This entry records calculated electronic permittivity and band gap for 6 crystals that contain scandium. All values were obtained with LDA as implemented in VASP. Prior to these calculations, all structures had been relaxed using PBE.

```
crystal    structure  electronic relative permittivity  band gap (eV)
YSc2F9         P-3m1                               2.2           6.29
ScF3       ReO3 type                               2.3           5.99
ScAl2InN4       P3m1                               5.9           1.61
ScAlN2          P3m1                               5.9           3.08
ScAlInN3        P3m1                               8.4           1.56
ScAlP2          P3m1                               9.2           1.51
```

Of the crystals in the table, YSc2F9 has the largest band gap (6.29 eV) and ScAlP2 the smallest (1.51 eV). In most cases, a crystal with a higher electronic permittivity has a smaller band gap. For the 3 entries that contain nitrogen, the band gap averages 2.08 eV. The remaining entries average 4.60 eV. The band gaps from LDA should be read with the usual reservation that they are typically smaller than those measured.